# Calculated lattice parameter c, band gap and density of crystals of space group C2/m

This table gives the lattice parameter c, band gap and density of 10 crystals of space group C2/m. The figures were calculated, using PBEsol+U within VASP 6.6.1.

| crystal | c (Å) | band gap (eV) | density (g/cm³) |
|---|---|---|---|
| Mg5ZnO6 | 5.9419 | 3.970 | 4.214 |
| MgV2O6 | 6.9701 | 2.732 | 3.115 |
| ScAlCu2O4 | 5.2862 | 2.545 | 4.869 |
| MgAs2O6 | 6.3369 | 2.251 | 4.006 |
| AlGaCu2O4 | 5.0581 | 1.927 | 5.762 |
| AlInCu2O4 | 5.4164 | 1.328 | 5.898 |
| NaCuO2 | 6.0949 | 0.970 | 4.382 |
| LiCuO2 | 5.5455 | 0.750 | 4.741 |
| CdCu2SnO4 | 5.9009 | 0.473 | 6.339 |
| TiIr3O8 | 4.5434 | 0.000 | 9.731 |

The density and the lattice parameter c tend to move in opposite directions: a higher density mostly goes with a smaller lattice parameter c. One case running against this is CdCu2SnO4, whose density (6.339 g/cm³) exceeds that of ScAlCu2O4 (4.869 g/cm³) while its lattice parameter c (5.9009 Å) is larger than that of ScAlCu2O4 (5.2862 Å). For the lattice parameter c, the extremes are MgV2O6 (6.9701 Å) and TiIr3O8 (4.5434 Å), the former being the largest and the latter the smallest. The 3 crystals that contain magnesium have a mean lattice parameter c of 6.4163 Å, the others a mean of 5.4065 Å.